For 8 point defects in crystals that contain silicon, the defect formation energy and outward shift of the neighbours were computed with PBE, using VASP. The results are given in the table.

| crystal | crystal structure | defect | defect formation energy (eV) | mean outward shift of neighbours (Å) |
|---|---|---|---|---|
| Cu2HgSiTe4 | I-42m | Cu-on-Hg antisite, cell of 32 atoms | 0.29 | -0.212 |
| Si3Sn | R3 | Si-on-Sn antisite (site 3 of 3), cell of 24 atoms | 0.46 | -0.177 |
| RuSi | P2_13 | Si-on-Ru antisite, cell of 32 atoms | 0.88 | -0.005 |
| Ni6SiGe | P4/mmm | Ge-on-Ni antisite (next to 8 Ni and 4 Si), cell of 32 atoms | 0.90 | 0.028 |
| Co3NiSi8 | Pm-3m | Ni-on-Si antisite, cell of 24 atoms | 1.02 | 0.033 |
| Pt4Si3Ge3 | P-6m2 | Ge vacancy (6-fold site), cell of 29 atoms | 1.14 | 0.024 |
| ZnSiN2 | P3m1 | N vacancy (next to 3 Si and 1 Zn), cell of 35 atoms | 4.38 | -0.026 |
| Hf2SiSnO8 | I-4m2 | Hf vacancy (8-fold site), cell of 23 atoms | 17.29 | 0.282 |

Crystals with a larger outward shift of the neighbours mostly have a higher defect formation energy as well, though this is a tendency and not a strict rule. The Ge-on-Ni antisite in Ni6SiGe and the N vacancy in ZnSiN2 go against this trend. The Ge-on-Ni antisite in Ni6SiGe has the larger outward shift of the neighbours of the two (0.028 Å against -0.026 Å), yet its defect formation energy (0.90 eV) is lower than that of the N vacancy in ZnSiN2 (4.38 eV). The Hf vacancy in Hf2SiSnO8 has the highest defect formation energy in the table (17.29 eV), and the Cu-on-Hg antisite in Cu2HgSiTe4 the lowest (0.29 eV). For the defects, two points apply: they are neutral, and their energies are for atoms exchanged with the pure elements.